Here, 12 crystals of four elements are listed with their elastic constant C13 and minimum optical phonon frequency. Each value was computed with PET-OMat-S in UPET.

| crystal | structure | C13 (GPa) | min. optical phonon at Γ (cm⁻¹) |
|---|---|---|---|
| NbInCS | R3m | 15 | 55.3 |
| GePbAsN | P3m1 | 16 | 22.4 |
| CaMgSi2Ge2 | R3m | 28 | 86.9 |
| Pb4TeSe2S | R3m | 34 | 18.4 |
| Zn4TeSeS2 | P-4m2 | 45 | 34.7 |
| Y4MgScOs2 | R-3m | 64 | -60.0 |
| ZrFe2PbO6 | R3 | 74 | 85.1 |
| Sc2AlIn2N5 | R3m | 85 | 87.8 |
| YGaIn2O6 | P-6m2 | 92 | 68.6 |
| NiPdSiGe | Pmm2 | 104 | 102.4 |
| ZrTiTa2Co8 | P3m1 | 109 | 39.8 |
| Ta2W3MoN6 | P3m1 | 253 | 29.9 |

The elastic constant C13 does not show a clear connection to the minimum optical phonon frequency here. Among these crystals, the minimum optical phonon frequency is highest for NiPdSiGe, with 102.4 cm⁻¹. It is lowest for Y4MgScOs2, with -60.0 cm⁻¹. Some frequencies in the table are given as negative numbers. These negative values represent imaginary frequencies. A structure with an imaginary frequency is not stable in this form.